Crystals that contain nitrogen and their minimum direct gaps

The table below lists the minimum direct gaps of 11 crystals that contain nitrogen, calculated with PBE+D3 in VASP. All calculations use structures relaxed beforehand with PBE. From the formula alone follows the mean atomic mass, so this column is not a calculated result.

```
crystal	mean atomic mass (u)	minimum direct gap (eV)
Si3Ge3N8 (Pm)	30	3.011
SrCaNCl (R3m)	44	2.142
Ge3N4 (Fd-3m)	39	1.852
InAlN2 (P3m1)	42	0.887
GaAlN2 (P3m1)	31	2.579
MgGe2PbN4 (Cm)	54	1.406
SiGeN2O (Cm)	29	3.720
ZnSiN2 (R3m)	30	0.593
Si3N4 (P6_3/m)	20	4.439
Si2GeN4 (P2_1/m)	26	3.493
AlGa3In2N6 (Pm)	46	0.548
```

At 4.439 eV, the minimum direct gap of Si3N4 is the largest in the table, while AlGa3In2N6 has the smallest, 0.548 eV. There is a tendency for the mean atomic mass to be lower where the minimum direct gap is larger.

This does not hold for SrCaNCl and ZnSiN2. The minimum direct gap of SrCaNCl is larger (2.142 eV against 0.593 eV), while its mean atomic mass is higher (44 u against 30 u). The 5 crystals that contain silicon have a mean minimum direct gap of 3.051 eV, while the others average 1.569 eV.

Some of these crystals exist only on paper, and calculations like these cannot tell which of them can be made.